**Films with (110) faces: work function and density of states near the Fermi level**

Calculated with optB86b-vdW in VASP 6.6.1, the work function and density of states near the Fermi level of 11 films with (110) faces are collected in the table below. Before these calculations, all structures were relaxed with PBEsol.

\begin{tabular}{lrrrr}
\hline
crystal & crystal structure & film & work function (eV) & DOS within 0.2 eV of the Fermi level (states/eV per atom) \\
\hline
Hf(110) & fcc & 9.4 Å & 3.5 & 1.31 \\
Ru(110) & fcc & 8.0 Å & 4.5 & 1.22 \\
MnCo2Si(110) & – & 8 Å, Co at the surface & 5.0 & 0.71 \\
WSiGe(110) & I4mm & 11.5 Å & 4.5 & 0.62 \\
MnCoRhSi(110) & – & 8 Å, Rh at the surface & 4.9 & 0.55 \\
AlNi(110) & CsCl type & 12.1 Å & 4.9 & 0.47 \\
Al2Pt(110) & antifluorite & 10.4 Å & 4.7 & 0.45 \\
TaNbC2(110) & P4/mmm & 8.9 Å & 3.7 & 0.43 \\
ZnAlPd(110) & – & 8 Å, Zn at the surface & 4.2 & 0.39 \\
Li2MgTl(110) & Heusler & 7.1 Å & 3.8 & 0.38 \\
InN(110) & rock salt & 9.8 Å & 4.6 & 0.15 \\
\hline
\end{tabular}

With 1.31 states/eV per atom, Hf(110) has the highest density of states near the Fermi level listed, while InN(110) has the lowest at 0.15 states/eV per atom. Across the table, knowing the work function of a crystal says little about its density of states near the Fermi level.